Copper vacancies: density of states near the Fermi level and defect formation energy

The table lists density of states near the Fermi level and defect formation energy for 10 copper vacancies, calculated with r2SCAN in VASP.

<table>
<tr><th>crystal</th><th>crystal structure</th><th>defect</th><th>DOS within 0.4 eV of the Fermi level (states/eV per atom)</th><th>defect formation energy (eV)</th></tr>
<tr><td>GaCuS2</td><td>Pmn2_1</td><td>Cu vacancy, cell of 31 atoms</td><td>0.1</td><td>0.470</td></tr>
<tr><td>AlCuAg</td><td>Imm2</td><td>Cu vacancy, cell of 26 atoms</td><td>0.2</td><td>0.374</td></tr>
<tr><td>AlCu</td><td>P4/mmm</td><td>Cu vacancy, cell of 31 atoms</td><td>0.3</td><td>−0.142</td></tr>
<tr><td>CuSn</td><td>NiAs type</td><td>Cu vacancy, cell of 31 atoms</td><td>0.3</td><td>0.511</td></tr>
<tr><td>CuPd2Sn</td><td>P4/mmm</td><td>Cu vacancy, cell of 31 atoms</td><td>0.4</td><td>0.315</td></tr>
<tr><td>ThCu2H2</td><td>P6/mmm</td><td>Cu vacancy, cell of 29 atoms</td><td>0.4</td><td>0.578</td></tr>
<tr><td>TlCu2Te2</td><td>I4/mmm</td><td>Cu vacancy, cell of 24 atoms</td><td>0.4</td><td>0.573</td></tr>
<tr><td>Ni2Cu7</td><td>P-31m</td><td>Cu vacancy (next to 10 Cu and 2 Ni), cell of 26 atoms</td><td>0.6</td><td>1.229</td></tr>
<tr><td>NiCu9Pt2</td><td>Cmmm</td><td>Cu vacancy (site 3 of 4), cell of 23 atoms</td><td>0.6</td><td>1.411</td></tr>
<tr><td>ScCu2IN2</td><td>P-6m2</td><td>Cu vacancy, cell of 23 atoms</td><td>0.7</td><td>1.091</td></tr>
</table>

Defect formation energy and density of states near the Fermi level tend to move together here. Crystals with a higher defect formation energy mostly show a higher density of states near the Fermi level. The tendency does not hold for the Cu vacancy in GaCuS2 compared with the Cu vacancy in AlCu. With defect formation energy values of 0.470 eV and −0.142 eV, their densities of states near the Fermi level are 0.1 states/eV per atom and 0.3 states/eV per atom, so the density of states near the Fermi level of the Cu vacancy in GaCuS2 is lower. The density of states near the Fermi level ranges from 0.1 states/eV per atom for the Cu vacancy in GaCuS2 to 0.7 states/eV per atom for the Cu vacancy in ScCu2IN2.

All defects considered are neutral. Their energies are given for atoms exchanged with the pure elements.